### Calculated volume per atom and band gap of crystals of space group I4_1md

The following 10 crystals of space group I4_1md were calculated with WC in SIESTA, and the table gives their volume per atom and band gap. Unlike the other columns, the mean atomic mass is obtained from the formula and not computed.

| crystal | volume per atom (Å³) | band gap (eV) | mean atomic mass (u) |
|---|---|---|---|
| SiGeO4 | 8.8 | 2.506 | 27 |
| TaAlO4 | 10.3 | 2.442 | 45 |
| TiSiO4 | 9.1 | 1.496 | 23 |
| NbNO | 13.1 | 0.974 | 41 |
| GeSnO4 | 11.2 | 0.410 | 43 |
| NbP | 15.7 | 0.000 | 62 |
| TiMoN | 11.9 | 0.000 | 53 |
| NbAs | 17.5 | 0.000 | 84 |
| TaAs | 17.3 | 0.000 | 128 |
| LaNiSi | 19.7 | 0.000 | 75 |

For the 5 crystals in the table that contain oxygen, the band gap averages 1.566 eV. The remaining crystals average 0.000 eV. The volume per atom and the band gap broadly move in opposite directions: a larger volume per atom usually comes with a smaller band gap. The tendency does not hold for TaAlO4 compared with TiSiO4. With a larger volume per atom (10.3 Å³, against 9.1 Å³ for TiSiO4), TaAlO4 has a larger band gap, 2.442 eV against 1.496 eV.